For 15 crystals that contain platinum, the transverse speed of sound and volume per atom given below were obtained from PET-OMat-S calculations performed with UPET 0.3.1.

```
crystal,transverse speed of sound (km/s),volume per atom (Å³)
Co6PtRh4Ir (P1),2.8,12.851
Al3CoNiPt (P4mm),2.7,12.786
Ti3Co2Pt2Si (Pm),2.2,14.285
Co2Ni4Pt3 (C2/m),2.5,12.556
AlCu3Pt4 (I4/mmm),2.0,13.921
Ag4Pt (R-3m),1.7,17.119
TiAl2CoPt2 (Amm2),2.7,14.240
MnFeNi2Pt4 (I4/mmm),2.4,13.778
MnCoNi2Pd2Pt2 (Pmmm),2.5,13.638
Ag3Au2Pt (C2),1.4,17.325
MnFe2Ni8Pt (P4mm),3.1,11.537
Ni2PtRu (R-3m),2.8,12.922
Mn4Co3Pt (P4/mmm),2.8,12.536
La2Pt2SiGe (Imm2),1.6,22.889
FeNiPt2 (P2/m),2.5,13.782
```

The data indicate an inverse tendency: where the transverse speed of sound is higher, the volume per atom is mostly smaller. An exception is TiAl2CoPt2: its transverse speed of sound (2.7 km/s) is higher than that of MnFeNi2Pt4 (2.4 km/s), yet its volume per atom (14.240 Å³) is larger than that of MnFeNi2Pt4 (13.778 Å³).

Those 7 crystals that contain nickel show a mean volume per atom of 13.000 Å³, whereas the others show 15.646 Å³. Of all entries, La2Pt2SiGe shows the largest volume per atom, 22.889 Å³, and MnFe2Ni8Pt the smallest, 11.537 Å³.